### Computed minimum direct gaps across crystals that contain silver

For this screening we calculated the minimum direct gaps of 8 crystals that contain silver using SCAN0 as implemented in VASP 6.6.1, and the results are collected in the table. All calculations start from structures relaxed earlier with HSE06. One column, the mean atomic mass, is simply worked out from the formula rather than calculated.

```
crystal	mean atomic mass (u)	minimum direct gap (eV)
Ba2AgSbO6 (I4/m)	60	3.15
AgGaS2 (I-42d)	60	3.15
Ag2GeS3 (Cmc2_1)	64	2.70
GaCd2AgS4 (I-42m)	66	2.96
MgCuAgSiSe4 (I-4)	67	2.71
ZnCuAgSiSe4 (I-4)	73	2.26
CuAgHgSiSe4 (I-4)	89	1.62
Al2CuAgTe4 (P1)	92	1.60
```

For the 4 entries that contain copper, the mean minimum direct gap comes to 2.05 eV, while the remaining crystals average 2.99 eV. Sorting the table by minimum direct gap shows that the mean atomic mass mostly goes the other way, so a larger minimum direct gap tends to go with a lower mean atomic mass. Compare GaCd2AgS4 with Ag2GeS3: the minimum direct gap is larger for GaCd2AgS4 (2.96 eV against 2.70 eV), while the mean atomic mass is higher (66 u against 64 u). Calculations like these don't tell us whether all of these crystals can actually be made, and some of them exist only on paper.